## The defect formation energy and maximum shift of a host atom of carbon interstitials

This section records the defect formation energy and maximum shift of a host atom calculated for 7 carbon interstitials. All values came from r2SCAN calculations carried out in the unnamed plane-wave code.

```
crystal,crystal structure,defect,defect formation energy (eV),max. shift of a host atom (Å)
SiC,P6_3mc,"C interstitial, cell of 73 atoms",7.3,0.674
TaC,rock salt,"C interstitial, cell of 33 atoms",7.2,0.343
CoTe2,Pnnm,"C interstitial, cell of 25 atoms",4.1,0.378
ZrN,rock salt,"C interstitial, cell of 33 atoms",4.0,1.372
MgAl3B8,Pmmm,"C interstitial, cell of 49 atoms",3.4,0.634
Be12Pt,I4/mmm,"C interstitial, cell of 53 atoms",3.3,0.531
SrGa2Au2,P4/nmm,"C interstitial, cell of 31 atoms",2.7,0.462
```

The defect formation energy and the maximum shift of a host atom did not appear to be related in any clear way for these crystals. The highest defect formation energy in the table was that of the C interstitial in SiC (7.3 eV), and the lowest was that of the C interstitial in SrGa2Au2 (2.7 eV).

The defects considered here were neutral. Their energies were calculated for atoms exchanged with the pure elements.